Crystals of space group P3m1 that contain carbon: elastic constant C11 and lattice parameter a

For 9 crystals of space group P3m1 that contain carbon I calculated the elastic constant C11 and lattice parameter a with PET-OMat-S, running the calculations in UPET. The table lists the results. Unlike the other columns, the mean atomic mass needs no calculation beyond the formula.

| crystal | mean atomic mass (u) | C11 (GPa) | a (Å) |
|---|---|---|---|
| Ge5Sn2C | 76.57 | 79.12 | 4.06 |
| Si5C | 25.41 | 165.52 | 3.60 |
| NbSi2SnC2 | 48.63 | 165.66 | 3.22 |
| Zr2VCN2 | 45.57 | 428.86 | 3.20 |
| ZrWC | 95.69 | 372.34 | 3.15 |
| HfWC | 124.78 | 396.37 | 3.12 |
| Si2SnC5 | 29.37 | 245.16 | 3.08 |
| TiWC | 81.24 | 424.43 | 3.01 |
| Ta4WCN4 | 97.57 | 600.16 | 2.96 |

Crystals with a higher elastic constant C11 mostly have a smaller lattice parameter a. Zr2VCN2 has a higher elastic constant C11 than Si2SnC5 (428.86 GPa against 245.16 GPa), yet its lattice parameter a is larger (3.20 Å against 3.08 Å). The mean elastic constant C11 comes to 163.31 GPa over the 3 crystals that contain tin, and to 397.95 GPa over all others. In this table Ta4WCN4 reaches the highest elastic constant C11, 600.16 GPa, while Ge5Sn2C has the lowest elastic constant C11, 79.12 GPa.

Whether each of these crystals can be made is not something these calculations can tell. A few exist only on paper.